# Table of maximum shift of a host atom, density of states near the Fermi level, outward shift of the neighbours and maximum atomic spin moment for point defects in crystals that contain palladium

Listed here are 12 point defects in crystals that contain palladium together with their maximum shift of a host atom, density of states near the Fermi level, outward shift of the neighbours and maximum atomic spin moment, each obtained from a PBEsol calculation in the unnamed code.

| crystal | crystal structure | defect | max. shift of a host atom (Å) | DOS within 0.4 eV of the Fermi level (states/eV per atom) | mean outward shift of neighbours (Å) | max. spin moment of an atom (μB) |
|---|---|---|---|---|---|---|
| Fe6PdPt | P4/mmm | Pd vacancy, cell of 31 atoms | 0.07 | 1.21 | -0.07 | 2.7 |
| Fe4Co3Pd | Im-3m | Fe vacancy, cell of 31 atoms | 0.32 | 0.78 | -0.06 | 2.8 |
| FeNi4Pd2Pt | P4mm | Pd vacancy, cell of 31 atoms | 0.14 | 1.24 | -0.06 | 3.0 |
| Mn2PdIr | C2/m | Pd vacancy, cell of 31 atoms | 0.08 | 1.00 | -0.05 | 3.1 |
| LiMnPd2 | Heusler | Li vacancy, cell of 31 atoms | 0.04 | 0.34 | -0.04 | 3.8 |
| Fe2CoNi4Pd | Pmmm | Ni vacancy (site 1 of 3), cell of 31 atoms | 0.05 | 0.84 | -0.02 | 2.9 |
| MnFe2Ni6Pd3 | Pm | Ni vacancy (next to 2 Fe, 2 Mn, 4 Ni and 4 Pd), cell of 23 atoms | 0.10 | 0.79 | -0.02 | 3.5 |
| MnPd2 | Pnma | Mn-on-Pd antisite (site 1 of 2), cell of 24 atoms | 0.11 | 0.54 | -0.01 | 3.7 |
| Co5Pd | Cm | Co vacancy (site 4 of 5), cell of 35 atoms | 0.09 | 0.98 | -0.01 | 1.8 |
| FePd3 | Cu3Au type | Fe vacancy, cell of 31 atoms | 0.00 | 0.95 | 0.00 | 3.3 |
| Fe6Co3Ni2Pd | Cmmm | Pd-on-Fe antisite (next to 4 Co, 4 Fe, 2 Ni and 2 Pd), cell of 24 atoms | 0.08 | 1.01 | 0.03 | 2.7 |
| CoNi9Pd2 | P4/mmm | Pd-on-Ni antisite (site 2 of 4), cell of 48 atoms | 0.06 | 1.41 | 0.05 | 1.8 |

- Averaged over the 4 crystals that contain manganese, the maximum atomic spin moment is 3.5 μB, compared with 2.6 μB for the rest.
- Where the maximum atomic spin moment is larger, the density of states near the Fermi level is mostly lower.
- For the Pd vacancy in FeNi4Pd2Pt (maximum atomic spin moment 3.0 μB, density of states near the Fermi level 1.24 states/eV per atom) and the Co vacancy in Co5Pd (maximum atomic spin moment 1.8 μB, density of states near the Fermi level 0.98 states/eV per atom), the tendency fails: the larger maximum atomic spin moment belongs to the Pd vacancy in FeNi4Pd2Pt, yet its density of states near the Fermi level is higher.